For 12 crystals with the bcc structure, the density and mean nearest-neighbour distance were calculated with MS2, using GPAW. The results are given in the table below.

\begin{tabular}{lrr}
\hline
crystal & density (g/cm³) & mean nearest-neighbour distance (Å) \\
\hline
Pt & 21.463 & 2.696 \\
W & 19.559 & 2.727 \\
Ta & 17.032 & 2.840 \\
Ru & 12.164 & 2.617 \\
Bi & 11.697 & 3.378 \\
Mo & 10.287 & 2.720 \\
Co & 8.902 & 2.426 \\
Fe & 8.394 & 2.430 \\
Sn & 7.671 & 3.220 \\
In & 7.518 & 3.206 \\
V & 6.338 & 2.588 \\
Ti & 4.633 & 2.814 \\
\hline
\end{tabular}

The density does not follow the mean nearest-neighbour distance in any clear way across this set. The largest mean nearest-neighbour distance in the table belongs to Bi (3.378 Å), and the smallest belongs to Co (2.426 Å).